**Calculation of surface energy and ionisation energy for films with (11-20) faces**

The surface energy and ionisation energy of 14 films with (11-20) faces have been calculated with PBEsol, using VASP. The results are collected in the following table.

```
crystal	crystal structure	film	surface energy (J/m²)	ionisation energy (eV)
La2SO2(11-20)	P-3m1	4.0 Å	0.88	4.6
Al2BiAs(11-20)	R3m	8.5 Å	0.49	4.7
InCuSe2(11-20)	R3m	8.2 Å	0.34	4.9
Zn2AsI(11-20)	P3m1	8.3 Å	0.26	5.2
MgTe(11-20)	wurtzite	11.4 Å	0.34	5.9
Si3C(11-20)	P3m1	6.7 Å	0.80	4.7
Ga2In3As2P3(11-20)	R3m	8.2 Å	0.61	5.1
ScTaN2(11-20)	P6_3/mmc	6.1 Å	3.09	3.5
Al5Sb4As(11-20)	R3m	8.6 Å	0.61	5.0
Zr2HfS6(11-20)	P-3m1	7.0 Å	0.35	5.6
Cd2SnTeSe2(11-20)	P-3m1	4.2 Å	0.25	5.3
Zn5Se2S3(11-20)	R3m	3.9 Å	0.36	6.0
CaCuSb(11-20)	P6_3/mmc	4.4 Å	0.92	4.1
ZnSiP2(11-20)	P3m1	7.5 Å	0.60	5.2
```

Crystals with a higher surface energy tend to have a lower ionisation energy. An exception is found in Zn5Se2S3(11-20) and Zn2AsI(11-20): the surface energy of Zn5Se2S3(11-20) is higher (0.36 J/m² against 0.26 J/m²), yet its ionisation energy is higher (6.0 eV against 5.2 eV). A deviation of the same kind is observed for ZnSiP2(11-20) relative to InCuSe2(11-20). The surface energy of ZnSiP2(11-20) is higher, at 0.60 J/m² against 0.34 J/m², but a higher ionisation energy is obtained for it (5.2 eV against 4.9 eV).